### Calculated surface energy and mean nearest-neighbour distance for films that contain phosphorus

For 8 films that contain phosphorus, I give the surface energy and mean nearest-neighbour distance below. These are calculated values, obtained with CHGNet 0.3.0 as implemented in the chgnet package.

\begin{tabular}{lrrrr}
\hline
crystal & crystal structure & film & surface energy (J/m²) & mean nearest-neighbour distance (Å) \\
\hline
GaInP2(11-20) & R3m & 6.0 Å & 0.292 & 2.389 \\
Al2BAsP2(100) & Imm2 & 5.5 Å & 0.427 & 2.096 \\
Al2GaB3P3N3(10-10) & P31m & 14.3 Å & 0.519 & 1.755 \\
MgGeP2(110) & I-42d & 6.2 Å & 0.539 & 2.332 \\
AlP(110) & zinc blende & 3.9 Å & 0.568 & 2.352 \\
CaCo2P2(100) & I4/mmm & 5.7 Å & 0.969 & 2.331 \\
MnP(001) & Pnma & 5.9 Å & 0.973 & 2.284 \\
RuP2(100) & Pnnm & 7.7 Å & 1.115 & 2.215 \\
\hline
\end{tabular}

For surface energy, the range runs from 0.292 J/m² for GaInP2(11-20) up to 1.115 J/m² for RuP2(100). I find no clear link between the surface energy and the mean nearest-neighbour distance for these crystals. Averaged over the 3 crystals that contain aluminium, the surface energy is 0.505 J/m², against 0.778 J/m² for the rest.